Here we have 9 films with (100) faces that contain tellurium. For each one the table gives the minimum direct gap, ionisation energy and electron affinity. These are calculated values, from LDA runs in CP2K. A note on structures. These were relaxed with r2SCAN before the calculations here.

```
crystal,crystal structure,film,minimum direct gap (eV),ionisation energy (eV),electron affinity (eV)
La2SbTe3(100),P4/nmm,8.8 Å,0.20,4.84,4.647
Cu2SnTe3(100),Imm2,4.3 Å,0.32,4.76,4.440
Sc2GeTe4(100),I-4m2,8.8 Å,0.63,5.10,4.520
GaTlTe2(100),I4/mcm,12.5 Å,0.64,5.49,4.876
CdHg4Te5(100),I-4m2,9.2 Å,0.79,5.15,4.362
Hg5TeSe4(100),I-4m2,4.4 Å,1.06,5.35,4.295
Zn5TeS4(100),I-4m2,5.9 Å,1.38,5.18,3.801
GaIn3Te2Se2(100),C2,4.1 Å,1.48,5.43,4.127
ZnCdHgTe3(100),Imm2,4.5 Å,1.77,5.34,3.576
```

Start with the extremes. GaTlTe2(100) has the highest ionisation energy in the table, at 5.49 eV. Cu2SnTe3(100) has the lowest, at 4.76 eV. A rough rule holds in this set. A larger minimum direct gap tends to come with a higher ionisation energy. Treat it as a tendency only. Not every pair follows the trend. For Zn5TeS4(100) the minimum direct gap is 1.38 eV and the ionisation energy is 5.18 eV. For GaTlTe2(100) they are 0.64 eV and 5.49 eV. So Zn5TeS4(100) has the larger minimum direct gap, but its ionisation energy is lower.